Crystals that contain germanium: mean nearest-neighbour distance and density

Below you will find 17 crystals that contain germanium, together with their mean nearest-neighbour distance and density. These numbers were calculated using UPET and PET-MAD-S 1.6+D3(BJ). Unlike the other columns, the mean atomic mass is simply worked out from the formula of each crystal.

<table>
<tr><th>crystal</th><th>mean nearest-neighbour distance (Å)</th><th>mean atomic mass (u)</th><th>density (g/cm³)</th></tr>
<tr><td>Ca2Ge (Pnma)</td><td>3.0116</td><td>50.93</td><td>3.13</td></tr>
<tr><td>GeSn3Se8 (C2/m)</td><td>2.6414</td><td>88.38</td><td>5.81</td></tr>
<tr><td>Ti2Pt2SiGe (R3m)</td><td>2.5252</td><td>97.77</td><td>9.60</td></tr>
<tr><td>SiGeSn2 (R3m)</td><td>2.5084</td><td>84.53</td><td>5.07</td></tr>
<tr><td>KGe3P3 (Pmc2_1)</td><td>2.4680</td><td>49.99</td><td>3.34</td></tr>
<tr><td>Mg2Ag4Ge2Te5S3 (P1)</td><td>2.4622</td><td>84.97</td><td>5.19</td></tr>
<tr><td>GeSnTe2S2 (C2)</td><td>2.3862</td><td>85.11</td><td>4.64</td></tr>
<tr><td>Ag2GeS3 (Cmc2_1)</td><td>2.2934</td><td>64.09</td><td>4.88</td></tr>
<tr><td>Zr3GeO8 (Pmmm)</td><td>2.0131</td><td>39.52</td><td>5.49</td></tr>
<tr><td>Ge3SnO8 (Cmmm)</td><td>1.8977</td><td>38.72</td><td>6.48</td></tr>
<tr><td>Hf3Ge3N8 (C2)</td><td>1.8817</td><td>61.82</td><td>8.36</td></tr>
<tr><td>ZrHfTiGeO8 (I-4)</td><td>1.8622</td><td>43.18</td><td>6.86</td></tr>
<tr><td>Ge3N4 (I-43d)</td><td>1.8394</td><td>39.13</td><td>5.83</td></tr>
<tr><td>SiGe3O8 (P2/m)</td><td>1.8298</td><td>31.16</td><td>5.84</td></tr>
<tr><td>Ge2CO2 (I-4m2)</td><td>1.8272</td><td>37.85</td><td>5.33</td></tr>
<tr><td>GeO2 (P6_222)</td><td>1.7272</td><td>34.88</td><td>3.55</td></tr>
<tr><td>GeC7 (P-43m)</td><td>1.6472</td><td>19.59</td><td>4.58</td></tr>
</table>

- The mean nearest-neighbour distance ranges from 1.6472 Å for GeC7 up to 3.0116 Å for Ca2Ge.
- Broadly speaking, where the mean atomic mass is higher, the mean nearest-neighbour distance is larger as well.
- Compared with Ca2Ge, GeSnTe2S2 has the higher mean atomic mass (85.11 u against 50.93 u), yet its mean nearest-neighbour distance of 2.3862 Å is smaller than the 3.0116 Å of Ca2Ge.

Calculations of this kind do not tell us whether all of these crystals can actually be made, and some exist only on paper.